Exercise: comparing net spin moment per atom and formation energy across crystals that contain iron

Here we look at 9 crystals that contain iron. Their net spin moment per atom and formation energy were calculated with PBEsol, using Quantum ESPRESSO, and are collected in the table. The mean atomic mass is not a result of the calculations. It follows directly from the chemical formula.

| crystal | mean atomic mass (u) | net moment per atom (μB) | formation energy (eV/atom) |
|---|---|---|---|
| Fe7NiB4 (Cmm2) | 41.07 | 1.0 | -0.3584 |
| ScTi2FeO6 (R3) | 29.25 | 0.3 | -2.7978 |
| MnFe2CoNi6Pd6 (I4mm) | 76.01 | 1.1 | -0.0379 |
| Fe6CoNi5 (P4/mmm) | 57.29 | 1.7 | -0.0439 |
| FeCo2Pt (P-6m2) | 92.20 | 1.6 | 0.0683 |
| Fe3NiPtIr (P4mm) | 102.25 | 1.8 | 0.0234 |
| Fe3Co4Ni (P-6m2) | 57.74 | 1.8 | 0.0558 |
| FeSiGe (Cmmm) | 52.19 | 0.3 | -0.2568 |
| Fe2CoNi8Pt (Amm2) | 69.60 | 1.1 | -0.0638 |

Of the crystals in the table, FeCo2Pt has the highest formation energy, 0.0683 eV/atom, and ScTi2FeO6 the lowest, -2.7978 eV/atom. If we order the crystals by mean atomic mass, the formation energy mostly increases along the list as well.

A case that runs against it is MnFe2CoNi6Pd6, whose mean atomic mass of 76.01 u exceeds the 57.74 u of Fe3Co4Ni, while its formation energy of -0.0379 eV/atom is lower than the value for Fe3Co4Ni, 0.0558 eV/atom. Of the crystals in the table, 6 contain nickel. Their mean formation energy is -0.0708 eV/atom, compared with -0.9954 eV/atom for all the others.